**Ionisation energy and energy above the bulk across sheets that contain selenium**

For 10 sheets that contain selenium, we calculated the ionisation energy and energy above the bulk. The calculations used HSE06+D3 and were carried out in VASP.

| crystal | form | ionisation energy (eV) | energy above the bulk (J/m²) |
|---|---|---|---|
| AlIn2Se3 | 2 layers | 6.212 | 0.181 |
| Al2Se5 | single layer | 6.001 | 0.186 |
| Mg2Al2Se5 | single layer | 5.441 | 0.192 |
| AsSe2 | single layer | 5.816 | 0.200 |
| Ga2Se5 | 2 layers | 5.890 | 0.205 |
| MgPSe3 | 3 layers | 6.598 | 0.215 |
| ZrSn3Se8 | 2 layers | 6.439 | 0.226 |
| HfSe2 | 4 layers | 6.066 | 0.230 |
| Hf2TiSe4S2 | 2 layers | 6.037 | 0.268 |
| BiSe2 | 2 layers | 5.301 | 0.394 |

MgPSe3 has the highest ionisation energy in the table. The lowest belongs to BiSe2. For this set of crystals, the energy above the bulk does not track the ionisation energy.